## Calculated lattice parameter b, lattice parameter c and formation energy of crystals of space group Ima2 that contain fluorine

This table brings together the lattice parameter b, lattice parameter c and formation energy of 16 crystals of space group Ima2 that contain fluorine. The numbers come from calculations with PBE+U in VASP 6.6.1.

| crystal | b (Å) | c (Å) | formation energy (eV/atom) |
|---|---|---|---|
| Li2MgCrF7 | 6.785 | 7.49 | -3.31 |
| Li2MgMnF7 | 6.992 | 7.38 | -3.20 |
| Li2MgFeF7 | 6.816 | 7.51 | -3.17 |
| CaLi2CoF7 | 6.635 | 7.80 | -3.08 |
| MgCrTl2F7 | 8.453 | 7.70 | -2.92 |
| Na2LiCrF7 | 7.464 | 7.51 | -2.92 |
| Na2CrCdF7 | 7.701 | 7.77 | -2.88 |
| K2InNiF7 | 8.223 | 7.78 | -2.84 |
| Li2CdFeF7 | 6.955 | 7.77 | -2.76 |
| CaCrAg2F7 | 7.856 | 7.91 | -2.70 |
| MnAlAg2F7 | 7.778 | 7.47 | -2.67 |
| Na2ZnCoF7 | 7.521 | 7.32 | -2.64 |
| Li2MnRhF7 | 6.794 | 7.87 | -2.63 |
| Li2CdCoF7 | 6.505 | 7.73 | -2.60 |
| MgFeAg2F7 | 7.866 | 7.40 | -2.48 |
| ZnFeAg2F7 | 7.886 | 7.45 | -2.14 |

The lattice parameter c spans from 7.32 Å for Na2ZnCoF7 up to 7.91 Å for CaCrAg2F7. The lattice parameter c does not follow the lattice parameter b in any obvious way here. Calculations like these don't tell us whether all of these crystals can actually be made, and some of them exist only on paper.